Calculated maximum gap near the Fermi level and maximum atomic spin moment of point defects in crystals that contain selenium

Below are the maximum gap near the Fermi level and maximum atomic spin moment of 10 point defects in crystals that contain selenium. All values were calculated with r2SCAN+D3(BJ), using VASP. Before these calculations, the structures were relaxed with PBEsol.

```
crystal	crystal structure	defect	max. gap near the Fermi level (eV)	max. spin moment of an atom (μB)
CdSeO3	Pnma	8.33% N	2.19	0.53
BeSe	zinc blende	Be-on-Se antisite, cell of 54 atoms	0.92	0.37
Se3S	P3_121	I-doped, cell of 36 atoms	0.45	0.36
K2Se	I4/mmm	P-doped, +1.5% biaxial strain in the (001) plane, cell of 24 atoms	0.90	0.33
Na6ZnSe4	P6_3mc	P-doped, cell of 44 atoms	1.81	0.31
ZnSe	I-4m2	H interstitial, +1.2% biaxial strain in the (001) plane, cell of 33 atoms	1.36	0.25
Cd2SeS	R3m	14.3% Sb	0.64	0.22
Sr3CaSe4	Pm-3m	Ag-doped, cell of 32 atoms	2.27	0.17
Ga2HgSe4	I-4	Ga vacancy (site 2 of 2), cell of 34 atoms	0.75	0.14
SrMgSe2	R-3m	25% Br, −1.5% biaxial strain in the (0001) plane	1.69	0.13
```

Between the maximum gap near the Fermi level and the maximum atomic spin moment there is no clear relation in this data. Highest value of maximum gap near the Fermi level: Ag-doped Sr3CaSe4, 2.27 eV. Lowest value: I-doped Se3S, 0.45 eV.